**Maximum zone-centre phonon frequency without LO shift and volume per atom of crystals that contain lithium: calculated values**

Calculations with SevenNet-l3i5 in SevenNet gave the maximum zone-centre phonon frequency without LO shift and volume per atom shown below for 12 crystals that contain lithium. The mean atomic mass is not a calculated result. It follows from the chemical formula.

```
crystal             max. phonon at Γ, no LO shift (cm⁻¹)  volume per atom (Å³)  mean atomic mass (u)
Li6AsClO5 (F-43m)                                 790.38                 11.92                  17.8
Li2TaNbS6 (R3)                                    435.85                 19.45                  48.0
LiScZr2O6 (I-42m)                                 812.96                 12.89                  33.0
BaLiAs (P-6m2)                                    318.08                 27.74                  73.1
Li2Pd3TeO8 (R-3m)                                 618.85                 12.53                  42.1
Li2AlNiO4 (C2/m)                                  582.60                  8.44                  20.4
Li2MnN2 (P-3m1)                                   632.75                  8.53                  19.4
Li2Nb2Se3O3 (R3)                                  657.63                 16.85                  48.5
Li2GaAu (F-43m)                                   362.97                 15.44                  70.1
LiRh (WC type)                                    335.31                 13.58                  54.9
Li3InSe2 (Cmme)                                   457.83                 30.46                  48.9
SrLiZrNbO6 (F-43m)                                874.94                 13.76                  37.5
```

- Crystals with a higher maximum zone-centre phonon frequency without LO shift mostly have a lower mean atomic mass.
- One exception is Li2Nb2Se3O3 against Li2AlNiO4: Li2Nb2Se3O3 has the higher maximum zone-centre phonon frequency without LO shift (657.63 cm⁻¹ against 582.60 cm⁻¹), yet its mean atomic mass is higher (48.5 u against 20.4 u).
- The extremes of maximum zone-centre phonon frequency without LO shift are 874.94 cm⁻¹ for SrLiZrNbO6 and 318.08 cm⁻¹ for BaLiAs.

Some of these crystals exist only on paper, and calculations of this kind do not show which ones can be made.